**Table of calculated band gap and mean nearest-neighbour distance for crystals of space group Pnma**

For 15 crystals of space group Pnma, the band gap and mean nearest-neighbour distance were calculated with PBE+D3(BJ) using VASP 6.6.1. The results are collected in the following table. The mean atomic mass listed in the table is not a result of the calculations but follows directly from the chemical formula.

| crystal | mean atomic mass (u) | band gap (eV) | mean nearest-neighbour distance (Å) |
|---|---|---|---|
| Bi2Te3 | 160 | 0.33 | 3.0089 |
| BiSeI | 138 | 1.46 | 2.9177 |
| Bi2Se3 | 131 | 0.87 | 2.8126 |
| BaI2 | 130 | 3.29 | 3.4897 |
| HgO | 108 | 1.10 | 2.0659 |
| Bi2S3 | 103 | 1.21 | 2.6887 |
| SbSI | 94 | 1.56 | 2.7111 |
| GaSbSe3 | 86 | 0.76 | 2.4701 |
| IrS2 | 85 | 0.54 | 2.3244 |
| BiSbS3 | 85 | 1.04 | 2.6043 |
| As2Se3 | 77 | 0.58 | 2.4809 |
| SbOF | 52 | 3.21 | 2.0158 |
| CuPS2 | 40 | 0.22 | 2.1658 |
| P2S3 | 32 | 0.70 | 2.1492 |
| MnO2 | 29 | 0.65 | 1.8963 |

At the two ends of the range in mean nearest-neighbour distance are MnO2, with 1.8963 Å, and BaI2, with 3.4897 Å. There is a general tendency for the mean nearest-neighbour distance to be larger in crystals with a higher mean atomic mass. Not every pair follows the trend, however. HgO has a higher mean atomic mass than As2Se3, with 108 u compared with 77 u, but its mean nearest-neighbour distance of 2.0659 Å is smaller than the 2.4809 Å of As2Se3. Along the series Bi2S3 2.6887 Å, Bi2Se3 2.8126 Å, Bi2Te3 3.0089 Å, in which a single element is exchanged for the one below it in its group, the mean nearest-neighbour distance becomes larger at each step. Measured band gaps are typically larger than those calculated with PBE+D3(BJ).